Here we collect the change in volume per atom and distance to the site's neighbours of 14 indium-doped crystals that contain tin. The values come from calculations with r2SCAN, run in the unnamed plane-wave code.

| crystal | crystal structure | defect | change in volume (%) | mean distance to neighbours (Å) |
|---|---|---|---|---|
| Sr4SnO6 | R-3c | In-doped, cell of 44 atoms | 0.245 | 2.1762 |
| SiSn | R3m | In-doped, cell of 30 atoms | 1.639 | 2.7518 |
| Si5Ge5SnC | Pm | In-doped, cell of 24 atoms | 2.287 | 2.5366 |
| CuSn2Sb3 | Cc | In-doped, cell of 36 atoms | -0.333 | 2.8373 |
| ZnSnAs2 | I-42d | In-doped, cell of 32 atoms | 2.539 | 2.6396 |
| Y2Al3SiSn | Cm | In-doped, cell of 28 atoms | -0.003 | 2.9410 |
| Si5Ge6Sn | P3m1 | In-doped, cell of 48 atoms | -0.352 | 2.5569 |
| BaAu2SnS4 | C222_1 | In-doped, cell of 32 atoms | -1.527 | 2.4905 |
| ZnCdSn2As4 | I-4 | In-doped, cell of 40 atoms | 2.047 | 2.6547 |
| SrSnS3 | Pnma | In-doped, cell of 40 atoms | -0.038 | 2.6397 |
| SiSn5 | P-3m1 | In-doped, cell of 36 atoms | -0.283 | 2.7335 |
| La3Co4Sn13 | Pm-3n | In-doped, cell of 40 atoms | -0.034 | 3.2932 |
| SiGe2Sn | Pmn2_1 | In-doped, cell of 32 atoms | -0.170 | 2.6103 |
| Cu5Au3Sn8 | P2/m | In-doped, cell of 32 atoms | -0.258 | 2.7905 |

Knowing the distance to the site's neighbours of a crystal here says little about its change in volume per atom. In-doped La3Co4Sn13 has the largest distance to the site's neighbours in the table, 3.2932 Å. In-doped Sr4SnO6 has the smallest, 2.1762 Å. In-doped Si5Ge5SnC and In-doped Si5Ge6Sn match closely in distance to the site's neighbours (2.5366 Å, 2.5569 Å). Yet the change in volume per atom of In-doped Si5Ge5SnC is 2.287 %, while that of In-doped Si5Ge6Sn is -0.352 %.